## Effective electron mass and band gap across crystals of space group Cm

The values in this table are effective electron mass and band gap for 8 crystals of space group Cm, calculated in GPAW at the SCAN level. The atomic positions and cell shapes were taken from a prior r2SCAN relaxation.

| crystal | electron mass (mₑ) | band gap (eV) |
|---|---|---|
| In2SiGeO7 | 0.317 | 3.1 |
| CaMg2CdS4 | 0.276 | 3.0 |
| CaMg2CdSe4 | 0.215 | 2.4 |
| CaMg2CdO4 | 0.344 | 2.2 |
| CaMg2CdTe4 | 0.206 | 2.2 |
| AlGaInN3 | 0.182 | 1.7 |
| Cd4TeSe3 | 0.078 | 0.7 |
| In5AsP4 | 0.050 | 0.7 |

At the top end of the effective electron mass column sits CaMg2CdO4 with 0.344 mₑ. At the bottom end sits In5AsP4 with 0.050 mₑ. The effective electron mass and the band gap broadly move together here. A larger effective electron mass usually means a larger band gap, though not in every case. CaMg2CdO4 and CaMg2CdS4 are a case where the trend breaks. Although CaMg2CdO4 has the larger effective electron mass, at 0.344 mₑ versus 0.276 mₑ, its band gap is smaller, at 2.2 eV versus 3.0 eV.

Calculations of this kind do not tell us whether all of these crystals can actually be made, and some of them exist only on paper.